The following table gives calculated values for 13 crystals of three elements. The longitudinal speed of sound, transverse speed of sound and c-axis Drude plasma energy were computed with PBEsol, and all runs were performed with VASP.

| crystal | structure | longitudinal speed of sound (km/s) | transverse speed of sound (km/s) | c-axis Drude plasma energy (eV) |
|---|---|---|---|---|
| LiAuGe | P6_3/mmc | 3.43 | 1.585 | 7.85 |
| Y3Mg2In | P-3m1 | 4.46 | 2.531 | 2.52 |
| InPt2Ir | P4/mmm | 4.50 | 2.278 | 5.32 |
| AgIr2W | P4/mmm | 4.63 | 2.430 | 5.87 |
| TiTaRe2 | P4mm | 5.05 | 2.629 | 5.50 |
| BaFe2P2 | I4/mmm | 5.52 | 3.228 | 2.44 |
| LiCu2P2 | I4/mmm | 5.78 | 2.933 | 4.99 |
| TiAl2Ag | P4/mmm | 5.79 | 3.021 | 5.09 |
| Al3NiPt | P3m1 | 5.91 | 3.333 | 4.38 |
| AlGa2Co2 | P-3m1 | 5.98 | 3.274 | 4.58 |
| TaRuN | P4/nmm | 6.25 | 3.454 | 2.44 |
| Al3Rh2Ru | P4/mmm | 6.81 | 3.880 | 4.58 |
| ZrSi2N3 | P-3m1 | 9.11 | 5.411 | 1.21 |

In general, the higher the transverse speed of sound, the lower the c-axis Drude plasma energy, with some exceptions. One departure from the trend concerns Al3Rh2Ru and BaFe2P2. With a transverse speed of sound of 3.880 km/s, Al3Rh2Ru lies above BaFe2P2 at 3.228 km/s, but its c-axis Drude plasma energy, 4.58 eV, is higher than that of BaFe2P2, 2.44 eV. Among all entries, the c-axis Drude plasma energy is highest for LiAuGe, with 7.85 eV, and lowest for ZrSi2N3, with 1.21 eV.